## Calculated density of states near the Fermi level and distance to the site's neighbours for point defects in crystals that contain titanium

Entries: 13 point defects in crystals that contain titanium. Columns: density of states near the Fermi level and distance to the site's neighbours, as calculated with PBE in CP2K 2026.2.

```
crystal      crystal structure                            defect  DOS within 0.4 eV of the Fermi level (states/eV per atom)  mean distance to neighbours (Å)
TiSn2Se6                     –  I-doped, sheet, cell of 27 atoms                                                       0.23                            3.204
Ti3TaSi4                  Pmmm                          16.7% Zr                                                       0.58                            2.885
TiAl4W                   I-4m2        Nb-doped, cell of 24 atoms                                                       0.56                            2.849
Ti2V2Si7Ge                  C2                          7.14% Cu                                                       0.42                            2.614
TiCoSi                   P-62m                          11.1% As                                                       0.78                            2.530
Hf2TiC3                   P2/m                            25% Sc                                                       0.22                            2.337
Ti3Mo3Si2C4               P3m1                          11.1% Hf                                                       0.48                            2.223
TiN                  rock salt                           12.5% O                                                       0.39                            2.222
TiTaNb4N6                 P3m1                           5.56% C                                                       0.32                            2.204
Ti2TaSiC2                P-6m2                             25% W                                                       0.40                            2.192
Ti3InC                   Pm-3m                          16.7% Ta                                                       0.79                            2.166
HfTi3N4                 P4/mmm                           12.5% C                                                       0.37                            2.128
TiRuO4                 P-42_1m                           12.5% N                                                       0.53                            2.082
```

The distance to the site's neighbours spans 2.082 Å (TiRuO4 with 12.5% N) to 3.204 Å (I-doped TiSn2Se6). The distance to the site's neighbours and the density of states near the Fermi level show no clear relation in this table.